Calculations with PBE in VASP provided the change in volume per atom and maximum atomic spin moment of the 13 point defects in crystals that contain tantalum listed here.

| crystal | crystal structure | defect | change in volume (%) | max. spin moment of an atom (μB) |
|---|---|---|---|---|
| ZrTaC2 | P4/mmm | Mn-doped, cell of 32 atoms | -0.380 | 3.017 |
| TaSiC2 | P6_3mc | Fe-doped, cell of 32 atoms | 0.170 | 2.414 |
| Ta2Nb4C3 | P-3m1 | 12.5% Mn | -1.038 | 2.061 |
| TaNbO5 | Cm | Mo-doped, cell of 28 atoms | -0.289 | 0.768 |
| Ta2O5 | Cmmm | 5% N | 0.561 | 0.456 |
| ScTa2AlO8 | Imm2 | N-doped, cell of 36 atoms | 0.533 | 0.443 |
| LaCeTa2S2 | P4mm | Sc-doped, cell of 24 atoms | -1.742 | 0.425 |
| Sr2TaGaO6 | I4/m | N-doped, cell of 40 atoms | 0.548 | 0.415 |
| Na2TaNbO6 | C2 | 25% Hg | 5.526 | 0.374 |
| Ba2ScTaO6 | Amm2 | 16.7% P | 19.395 | 0.318 |
| Li2TaNbO6 | R3 | As-doped, cell of 40 atoms | 7.801 | 0.284 |
| TaCo2 | cubic Laves | Cu-doped, cell of 24 atoms | 0.446 | 0.249 |
| Y2TaNbO8 | C2 | Ba-doped, cell of 24 atoms | 7.429 | 0.127 |

Crystals with a larger change in volume per atom mostly have a smaller maximum atomic spin moment. Fe-doped TaSiC2 and Sc-doped LaCeTa2S2 run against this tendency. The change in volume per atom is 0.170 % for Fe-doped TaSiC2 and -1.742 % for Sc-doped LaCeTa2S2, but the maximum atomic spin moment of Fe-doped TaSiC2, 2.414 μB, is larger than that of Sc-doped LaCeTa2S2, 0.425 μB. Ba2ScTaO6 with 16.7% P shows the largest change in volume per atom in the table, 19.395 %, while Sc-doped LaCeTa2S2 shows the smallest, -1.742 %. A mean change in volume per atom of 5.188 % is found for the 8 crystals that contain oxygen, against -0.509 % for the remaining ones.